## Table of volume per atom and density for elemental crystals

The table gives calculated values for 16 elemental crystals. It shows the volume per atom and density. We used PBE in the unnamed code for all of them.

```
crystal	structure	volume per atom (Å³)	density (g/cm³)
Rb	Pnma	94.74	1.5
Sr	I4_1/amd	55.60	2.6
Bi	diamond	48.39	7.2
Sb	R-3	35.31	5.7
Ho	hcp	34.63	7.9
Pb	bcc	32.44	10.6
Tl	fcc	31.08	10.9
As	I2_13	24.51	5.1
Li	R-3m	20.28	0.6
As	bcc	19.09	6.5
W	Pm-3m	18.34	16.6
Re	R-3c	15.56	19.9
Mn	Pm-3n	10.80	8.4
Be	Pmmm	9.90	1.5
C	Imma	6.61	3.0
C	P4_322	5.91	3.4
```

Of all the crystals, Rb has the largest volume per atom (94.74 Å³). C (P4_322) has the smallest volume per atom (5.91 Å³). Looking at the volume per atom and the density together, we find no clear relation between them. I used a simple rule for density. It is the mean atomic mass over the volume per atom. With u and Å³, a factor of 1.6605 converts it to g/cm³.